I ran PBE+rVV10L calculations in VASP for 7 crystals that contain arsenic, and the table below gives the bulk modulus and band gap that came out of them.

```
crystal	structure	bulk modulus (GPa)	band gap (eV)
GaAs	zinc blende	63.8	0.23
InAs	zinc blende	51.0	0.00
In2AsP	P-4m2	56.0	0.00
InAs	rock salt	65.5	0.00
AlBAsN	R3m	147.5	0.25
Ga2AsP	P-4m2	71.8	0.88
SnAs	rock salt	69.0	0.00
```

The band gap and the bulk modulus broadly go together here, so that a larger band gap usually comes with a higher bulk modulus. An example that does not follow the pattern is GaAs, whose band gap of 0.23 eV exceeds the 0.00 eV of SnAs, while the bulk modulus of GaAs (63.8 GPa) is lower than that of SnAs (69.0 GPa).

No crystal in the table has a bulk modulus above that of AlBAsN, which is 147.5 GPa, or below that of InAs (zinc blende), which is 51.0 GPa. The 3 crystals that contain indium have a mean bulk modulus of 57.5 GPa, while the others average 88.0 GPa.